Table of band gap, density and volume per atom for crystals that contain phosphorus

SIESTA 5.4.2 was used to calculate band gap, density and volume per atom at the WC level for 9 crystals that contain phosphorus, and the table reports the values obtained. Whether each of these crystals can actually be made is not determined by such calculations. Some are known only on paper.

| crystal | band gap (eV) | density (g/cm³) | volume per atom (Å³) |
|---|---|---|---|
| LaRu2P2 (I4/mmm) | 0.00 | 7.8 | 17.3 |
| LiZn4Bi2P (P4/mmm) | 0.00 | 5.7 | 26.2 |
| In2PN (P3m1) | 0.00 | 5.5 | 20.6 |
| Ga5InAs3P3 (P3m1) | 0.24 | 4.8 | 22.6 |
| GaIn3P4 (Pmm2) | 0.72 | 4.6 | 24.5 |
| GaInP2 (P-4m2) | 0.90 | 4.4 | 23.1 |
| AlIn3P4 (R3m) | 1.01 | 4.2 | 24.4 |
| Al3Ga2As4P (Imm2) | 1.22 | 4.0 | 22.8 |
| Al6AsP5 (C222) | 1.33 | 2.6 | 21.2 |

Of all entries, LaRu2P2 has the highest density, 7.8 g/cm³, and Al6AsP5 the lowest, 2.6 g/cm³. Density and band gap tend to move in opposite directions in this table. Mean density: 3.6 g/cm³ for the 3 crystals that contain aluminium, 5.5 g/cm³ for the remaining crystals.